### Calculated density and mean nearest-neighbour distance in crystals of space group I4/mmm

Calculations with r2SCAN in the unnamed plane-wave code gave density and mean nearest-neighbour distance for 8 crystals of space group I4/mmm. The table collects the results. Mean atomic masses come from the chemical formula alone.

<table>
<tr><th>crystal</th><th>density (g/cm³)</th><th>mean nearest-neighbour distance (Å)</th><th>mean atomic mass (u)</th></tr>
<tr><td>Ca2GeO4</td><td>4.42</td><td>1.98</td><td>30.97</td></tr>
<tr><td>Nb2O5</td><td>3.35</td><td>1.91</td><td>37.97</td></tr>
<tr><td>Na2Ga3</td><td>3.69</td><td>2.74</td><td>51.03</td></tr>
<tr><td>Ba4ZrHf2TiO12</td><td>7.25</td><td>2.21</td><td>61.87</td></tr>
<tr><td>Zn2Sn3S5</td><td>4.82</td><td>2.49</td><td>64.72</td></tr>
<tr><td>V3Pd2</td><td>8.74</td><td>2.57</td><td>73.13</td></tr>
<tr><td>TaAl5Pt2</td><td>9.58</td><td>2.59</td><td>88.25</td></tr>
<tr><td>Pd2W</td><td>14.57</td><td>2.71</td><td>132.23</td></tr>
</table>

A higher mean atomic mass mostly goes with a higher density. This is a tendency, not a strict rule. One exception is Nb2O5. Its mean atomic mass of 37.97 u exceeds the 30.97 u of Ca2GeO4. Its density, 3.35 g/cm³, is nevertheless lower than the 4.42 g/cm³ of Ca2GeO4. Nb2O5 is less dense than Ca2GeO4 despite its heavier atoms. The reason is the volume per atom. It is 18.84 Å³ for Nb2O5 and 11.64 Å³ for Ca2GeO4. Density equals the mean atomic mass divided by this volume. The mean density is 5.01 g/cm³ for crystals that contain oxygen. There are 3 of them. The remaining crystals average 8.28 g/cm³. The density ranges from 3.35 g/cm³ for Nb2O5 to 14.57 g/cm³ for Pd2W.